**Results for point defects in crystals that contain silver: distance to the site's neighbours and density of states near the Fermi level**

This table contains calculated values of distance to the site's neighbours and density of states near the Fermi level for 9 point defects in crystals that contain silver. The calculations used r2SCAN and were carried out in the unnamed plane-wave code.

| crystal | crystal structure | defect | mean distance to neighbours (Å) | DOS within 0.4 eV of the Fermi level (states/eV per atom) |
|---|---|---|---|---|
| Ag | P6_3/mmc | Mg-doped, cell of 48 atoms | 2.903 | 0.253 |
| BaMgAgGe2 | I-4m2 | Sn-doped, cell of 25 atoms | 2.840 | 0.273 |
| In3Ag2Au3Pd4 | Imm2 | 16.7% Hg | 2.911 | 0.312 |
| CuAgSn | I4/mmm | 25% Au | 2.876 | 0.315 |
| Mg2AgPd | P4/mmm | Li-doped, cell of 32 atoms | 3.030 | 0.332 |
| In4CuAg | I422 | Li-doped, cell of 24 atoms | 2.922 | 0.360 |
| ZnAgPt2 | P4/mmm | Li-doped, cell of 32 atoms | 2.726 | 0.385 |
| AgAu2Pt3 | C2 | 5.56% Li | 2.816 | 0.678 |
| YMgAg | P-62m | Ca-doped, cell of 27 atoms | 3.311 | 0.779 |

The largest value of distance to the site's neighbours is found for Ca-doped YMgAg, the smallest for Li-doped ZnAgPt2. The two values are 3.311 Å and 2.726 Å. From these data, no systematic connection between density of states near the Fermi level and distance to the site's neighbours can be stated. The 3 crystals that contain magnesium have a mean distance to the site's neighbours of 3.060 Å. The others have a mean of 2.859 Å.